## Results for point defects in crystals that contain zinc: distance to the site's neighbours, maximum gap near the Fermi level and change in volume per atom

Entries: 19 point defects in crystals that contain zinc. Columns: distance to the site's neighbours, maximum gap near the Fermi level and change in volume per atom, as calculated with r2SCAN in the unnamed code.

```
crystal,crystal structure,defect,mean distance to neighbours (Å),max. gap near the Fermi level (eV),change in volume (%)
ZnSb2O4,P4_2/mbc,"B-doped, cell of 28 atoms",1.98,2.2,-6.0
Zn2TeSe,P-4m2,"S-doped, cell of 32 atoms",2.37,1.5,-2.4
ZnAg2SiTe4,I-4,"Sb-doped, cell of 40 atoms",2.64,0.9,-0.2
Zn2CdSe3,P6_3mc,"Li-doped, cell of 36 atoms",2.53,1.4,0.0
ZnCd4Te4Se,I-4m2,"Al-doped, cell of 50 atoms",2.66,1.1,0.0
Zn3P2,P4_2/nmc,"Ga-doped, cell of 40 atoms",2.43,0.3,0.3
Zn2CdHgS4,P3m1,"Mn-doped, cell of 32 atoms",2.43,1.2,0.7
Mg3Zn2O5,Immm,"B-doped, cell of 50 atoms",1.88,3.0,0.9
Mg2ZnCdO4,Amm2,"Bi-doped, cell of 32 atoms",2.24,2.2,1.1
MgZn7O8,Pm,"F-doped, cell of 32 atoms",2.15,1.4,1.9
CaZnC2O6,R-3,"Ga-doped, cell of 40 atoms",1.81,4.2,1.9
ZnCdAs4,F222,"Te-doped, cell of 24 atoms",2.79,0.7,2.4
Zn2Si2As3P,C2,"Te-doped, cell of 32 atoms",2.63,1.3,2.6
ZnTe,zinc blende,12.5% Cd,2.78,1.6,2.8
ZnAg2SiO4,Pc,"S-doped, cell of 32 atoms",2.15,0.7,2.9
Cu2ZnSnSe4,I-42m,"In-doped, cell of 40 atoms",2.61,0.2,3.1
MgZnSi2O6,R3,"In-doped, cell of 40 atoms",2.09,4.7,4.1
CaZn3O4,R3m,25% F,2.17,0.8,7.3
Mg2ZnO3,P-3m1,"Cl-doped, cell of 24 atoms",2.39,3.0,8.3
```

The distance to the site's neighbours and the change in volume per atom show no clear relation in this table. Of all entries, Cl-doped Mg2ZnO3 has the largest change in volume per atom at 8.3 %, while B-doped ZnSb2O4 has the smallest at −6.0 %.